Lattice parameter a and elastic constant C11 of crystals with the cubic perovskite structure

The lattice parameter a and elastic constant C11 given here for 8 crystals with the cubic perovskite structure are calculated values (PET-MAD-S 1.6+D3(BJ), UPET 0.3.1).

| crystal | a (Å) | C11 (GPa) |
|---|---|---|
| NaCdF3 | 4.329 | 144 |
| SrHfO3 | 4.105 | 372 |
| BaTiO3 | 3.981 | 310 |
| SrZrO3 | 4.132 | 342 |
| CsSnBr3 | 5.788 | 52 |
| SrTiO3 | 3.893 | 342 |
| CsSnI3 | 6.171 | 39 |
| CsSnCl3 | 5.536 | 55 |

For most pairs of crystals in the table, the one with the higher elastic constant C11 has the smaller lattice parameter a. SrHfO3 and SrTiO3 do not follow this trend. SrHfO3 has the higher elastic constant C11 (372 GPa against 342 GPa), but its lattice parameter a is larger (4.105 Å against 3.893 Å). The 4 crystals that contain oxygen have a mean elastic constant C11 of 342 GPa, compared with 72 GPa for the others. Along CsSnCl3 55 GPa, CsSnBr3 52 GPa, CsSnI3 39 GPa, where only one element changes, going down its group, the elastic constant C11 decreases monotonically. Of the crystals in the table, SrHfO3 has the highest elastic constant C11 (372 GPa) and CsSnI3 the lowest elastic constant C11 (39 GPa).